**Band gap and volume per atom of crystals of space group Cmcm that contain sulfur**

Table 1 lists the band gap and volume per atom of 10 crystals of space group Cmcm that contain sulfur, calculated at the PBEsol level with VASP 6.6.1. The mean atomic mass is not a calculated quantity but follows directly from the chemical formula.

```
crystal   mean atomic mass (u)  band gap (eV)  volume per atom (Å³)
TiHS2                     28.2           0.00                  14.7
BaCu2S3                   60.1           0.00                  19.9
FeHS2                     30.2           0.00                  13.3
BaSn2S3                   78.5           0.00                  29.1
VGaS4                     41.5           0.40                  20.2
SrScCuS3                  48.7           0.81                  19.3
AgBiSCl2                  84.0           1.05                  23.3
BaCdSO                    74.4           1.61                  21.0
Mg3SeS2                   36.0           3.01                  18.4
Na2SO4                    20.3           5.07                  12.5
```

BaSn2S3 shows the largest volume per atom in the set, 29.1 Å³, and Na2SO4 the smallest, 12.5 Å³. There is a clear tendency for the mean atomic mass to be higher in crystals whose volume per atom is larger.

Exceptions do occur. TiHS2 has a larger volume per atom than FeHS2 (14.7 Å³ against 13.3 Å³), yet its mean atomic mass is lower (28.2 u against 30.2 u). Of the crystals in the table, 3 contain barium. Their mean volume per atom is 23.3 Å³, whereas that of the others is 17.4 Å³. It should be kept in mind that calculations of this kind say nothing about whether all of these crystals can be made. Several exist only on paper.